# Fermi velocity, minimum optical phonon frequency and net spin moment per atom of crystals with the Heusler structure that contain cobalt

6 crystals with the Heusler structure that contain cobalt were calculated with r2SCAN in the unnamed code. The table gives their Fermi velocity, minimum optical phonon frequency and net spin moment per atom.

| crystal | mean Fermi velocity (×10⁵ m/s) | min. optical phonon at Γ (cm⁻¹) | net moment per atom (μB) |
|---|---|---|---|
| TiAl2Co | 2.673 | 164 | 0.408 |
| VAlCo2 | 3.203 | 239 | 0.500 |
| TiCo2Ge | 4.288 | 219 | 0.500 |
| MnAlCo2 | 1.817 | 246 | 1.036 |
| CrCo2Ge | 2.830 | 223 | 1.000 |
| AlFeCo2 | 5.991 | 255 | 1.255 |

A larger net spin moment per atom tends to go with a higher minimum optical phonon frequency in this set. Counterexample: CrCo2Ge, net spin moment per atom 1.000 μB, minimum optical phonon frequency 223 cm⁻¹, against VAlCo2, net spin moment per atom 0.500 μB, minimum optical phonon frequency 239 cm⁻¹. The net spin moment per atom is larger for CrCo2Ge, the minimum optical phonon frequency lower. The net spin moment per atom is largest for AlFeCo2 at 1.255 μB and smallest for TiAl2Co at 0.408 μB.